Listed below are 9 films that contain mercury. Their surface energy and minimum direct gap were calculated in VASP with PBEsol.

```
crystal,crystal structure,film,surface energy (J/m²),minimum direct gap (eV)
Hg2TeSe(11-20),P3m1,8.9 Å,0.124,0.8
Hg5Te4Se(010),Cm,4.6 Å,0.143,1.3
HgCdTe2(100),Pmn2_1,9.2 Å,0.184,1.2
ZnHg4Se5(11-20),R3m,8.5 Å,0.188,0.7
Hg5SeS4(100),I-4m2,8.4 Å,0.213,0.7
Zn4HgTe2Se3(11-20),R3m,6.2 Å,0.275,1.5
CdHgS2(100),Pna2_1,7.2 Å,0.278,1.1
ZnHgSeS(11-20),R3m,6.1 Å,0.336,1.3
Cd4HgTe5(100),I-4,15.4 Å,0.483,0.8
```

In this table, minimum direct gap does not follow surface energy in any clear way. Similar surface energy, different minimum direct gap: Zn4HgTe2Se3(11-20) has 0.275 J/m² and 1.5 eV, CdHgS2(100) has 0.278 J/m² and 1.1 eV.